Crystals that contain germanium: effective hole mass and band gap

The table below lists the effective hole mass and band gap of 6 crystals that contain germanium, all calculated with BLYP in VASP. The crystal structures were relaxed beforehand with PBEsol, not with the method used for these values.

\begin{tabular}{lrrr}
\hline
crystal & structure & hole mass (mₑ) & band gap (eV) \\
\hline
SiGe2SnO8 & Pm & 1.404 & 1.856 \\
SiGeSn2O8 & P2/m & 1.438 & 1.619 \\
HfTiSiGeO8 & Pm & 1.790 & 1.873 \\
Si3Ge3SnC & Cm & 0.190 & 0.333 \\
Sr2TiGeO6 & P-3m1 & 1.794 & 2.439 \\
Si3GeO8 & P3m1 & 1.832 & 4.777 \\
\hline
\end{tabular}

Looking down the columns, crystals with a larger effective hole mass usually also show a larger band gap. SiGeSn2O8 and SiGe2SnO8 go against the trend. The effective hole mass is larger for SiGeSn2O8 (1.438 mₑ versus 1.404 mₑ), but the band gap of SiGeSn2O8 (1.619 eV) is smaller than that of SiGe2SnO8 (1.856 eV).